Here are 10 crystals that contain zinc, each with its band gap, formation energy, mean nearest-neighbour distance and density. The numbers come from calculations with r2SCAN, run in VASP.

```
crystal        structure  band gap (eV)  formation energy (eV/atom)  mean nearest-neighbour distance (Å)  density (g/cm³)
LiZn3Ag4           Im-3m          0.000                      -0.103                                 2.71            8.565
ZnHg5Te3Se3           Cm          0.000                      -0.267                                 2.67            7.447
CaZn10Cd          P6/mmm          0.000                      -0.062                                 2.66            6.656
Mg3ZnCd4O8            P1          1.202                      -1.871                                 2.02            5.340
BaZnSO              Cmcm          2.695                      -2.075                                 2.29            5.329
ZnSiSbAs              C2          0.667                      -0.117                                 2.46            4.941
CsZn4P3           P4/mmm          0.379                      -0.410                                 2.58            4.715
Zn2Cu2SiSn3P8         C2          0.000                      -0.163                                 2.33            4.432
Zn5SeS4             Imm2          2.389                      -0.951                                 2.34            4.402
ZnSn3S4             P3m1          1.034                      -0.463                                 2.52            3.730
```

As a rule, the band gap is smaller where the formation energy is higher. ZnSiSbAs and ZnHg5Te3Se3 go against this tendency. ZnSiSbAs has the higher formation energy, -0.117 eV/atom against -0.267 eV/atom. Yet its band gap is larger, 0.667 eV against 0.000 eV. Among the crystals, 3 contain sulfur. Their mean formation energy is -1.163 eV/atom, compared with -0.428 eV/atom for the others. The formation energy is highest for CaZn10Cd (-0.062 eV/atom) and lowest for BaZnSO (-2.075 eV/atom).